Table of electronic permittivity, shear modulus and static permittivity for crystals of four elements

This table collects calculated electronic permittivity, shear modulus and static permittivity for 10 crystals of four elements, obtained with PBEsol in the unnamed plane-wave code.

| crystal | structure | electronic relative permittivity | shear modulus (GPa) | static relative permittivity |
|---|---|---|---|---|
| ZrTiCo2P2 | P-4m2 | 17.999 | 98.99 | 28 |
| Sc2AlIn2N5 | C2/m | 8.726 | 125.42 | 46 |
| LiAl3As2Se2 | P-4m2 | 6.949 | 24.94 | 9 |
| Zn3CdSeS3 | P3m1 | 6.481 | 27.19 | 10 |
| AlGaAg2O4 | R-3m | 6.180 | 56.02 | 11 |
| MgZn5Se2S4 | P3m1 | 6.112 | 27.64 | 9 |
| Mg4CdSe4S | Imm2 | 5.042 | 15.48 | 8 |
| Al2Ga2SiO8 | C2/m | 3.421 | 90.68 | 10 |
| Mg3ZnSi2O8 | R-3m | 3.346 | 107.60 | 9 |
| CaCdSi2O6 | C2/c | 3.292 | 39.33 | 10 |

The shear modulus and the static permittivity tend to rise together across the table. The tendency does not hold for Mg3ZnSi2O8 and Zn3CdSeS3. Although Mg3ZnSi2O8 has a higher shear modulus, 107.60 GPa against 27.19 GPa, its static permittivity of 9 is lower than the 10 of Zn3CdSeS3. Among these crystals, the shear modulus is highest for Sc2AlIn2N5 (125.42 GPa) and lowest for Mg4CdSe4S (15.48 GPa). The 4 crystals that contain selenium have a mean shear modulus of 23.81 GPa. The others have a mean shear modulus of 86.34 GPa.